Calculated formation energy and band gap for crystals that contain barium

The formation energy and band gap in this table come from r2SCAN calculations in VASP 6.6.1 and cover 8 crystals that contain barium. The mean atomic mass needs no calculation and follows directly from each formula.

| crystal | formation energy (eV/atom) | band gap (eV) | mean atomic mass (u) |
|---|---|---|---|
| Ba3TiTa2O9 (P-3m1) | −3.311 | 0.0 | 64.4 |
| Ba3Ni (Cmmm) | 0.069 | 0.0 | 117.7 |
| BaW2O6 (P-31m) | −2.426 | 0.0 | 66.8 |
| BaSrSn (half-Heusler) | −0.727 | 0.5 | 114.6 |
| Ba2TaInO6 (P4/mmm) | −2.946 | 1.0 | 66.6 |
| Ba2SrTi3O9 (Cmmm) | −3.463 | 2.2 | 43.3 |
| BaZr2PbO6 (Cm) | −3.199 | 3.9 | 62.3 |
| BaSrZrSnO6 (P4/nmm) | −3.083 | 5.0 | 53.1 |

The highest formation energy in the table belongs to Ba3Ni (0.069 eV/atom), the lowest to Ba2SrTi3O9 (−3.463 eV/atom). Where the formation energy is higher, the mean atomic mass is usually higher too. One case against the trend: for BaSrZrSnO6 the formation energy is −3.083 eV/atom and the mean atomic mass is 53.1 u, for Ba3TiTa2O9 the formation energy is −3.311 eV/atom and the mean atomic mass is 64.4 u. The higher formation energy here comes with the lower mean atomic mass.

I can't tell from these calculations whether all of the crystals can be made. Some of them have so far only been described on paper.